I ran LDA calculations in GPAW 26.7.0 for 11 crystals of the Cu3Au type, and the table collects the resulting lattice parameter a, maximum atomic spin moment, Fermi velocity and degree of spin polarisation near the Fermi level.

| crystal | a (Å) | max. spin moment of an atom (μB) | mean Fermi velocity (×10⁵ m/s) | degree of spin polarisation (%) |
|---|---|---|---|---|
| VAu3 | 4.029 | 2.3 | 2.791 | 39.6 |
| MnPd3 | 3.809 | 3.5 | 2.961 | 18.3 |
| FePd3 | 3.788 | 3.1 | 2.605 | 50.2 |
| MnAl3 | 3.777 | 1.8 | 4.080 | 39.8 |
| Co3Au | 3.619 | 1.6 | 3.435 | 74.3 |
| Ni3Au | 3.613 | 0.5 | 2.176 | 74.9 |
| Co3Pt | 3.572 | 1.6 | 3.253 | 50.2 |
| Mn3Ge | 3.559 | 1.5 | 2.007 | 63.4 |
| AlFe3 | 3.545 | 2.0 | 2.527 | 3.9 |
| GaNi3 | 3.495 | 0.2 | 2.259 | 26.7 |
| Fe3Si | 3.463 | 1.5 | 1.791 | 51.9 |

Looking at the lattice parameter a, the range runs from 3.463 Å for Fe3Si up to 4.029 Å for VAu3. The lattice parameter a and the maximum atomic spin moment broadly move together here. A larger lattice parameter a usually means a larger maximum atomic spin moment, though not in every case. Ni3Au and AlFe3 are a case where the trend breaks. Although Ni3Au has the larger lattice parameter a, at 3.613 Å versus 3.545 Å, its maximum atomic spin moment is smaller, at 0.5 μB versus 2.0 μB.